**Crystals of three elements, calculated degree of spin polarisation near the Fermi level and maximum atomic spin moment**

This page collects calculated degree of spin polarisation near the Fermi level and maximum atomic spin moment for 9 crystals of three elements. The calculations were carried out in VASP at the LAK level.

| crystal | structure | degree of spin polarisation (%) | max. spin moment of an atom (μB) |
|---|---|---|---|
| V6GaGe | Pm-3 | 43 | 0.3 |
| NbAlCo2 | Heusler | 96 | 1.4 |
| LiCo3C | Pm-3m | 16 | 1.9 |
| TaVO4 | I-4m2 | 100 | 1.9 |
| BaRuO3 | cubic perovskite | 39 | 2.0 |
| Fe2IrSn | F-43m | 45 | 3.2 |
| Fe3Ni2Pt | P4/mmm | 64 | 3.2 |
| Fe2PtSn | F-43m | 28 | 3.2 |
| LaMnO3 | cubic perovskite | 100 | 3.8 |

A mean degree of spin polarisation near the Fermi level of 80 % is found for the 3 crystals that contain oxygen, compared with 49 % for the rest. In this table, degree of spin polarisation near the Fermi level and maximum atomic spin moment do not appear to be related in any clear way.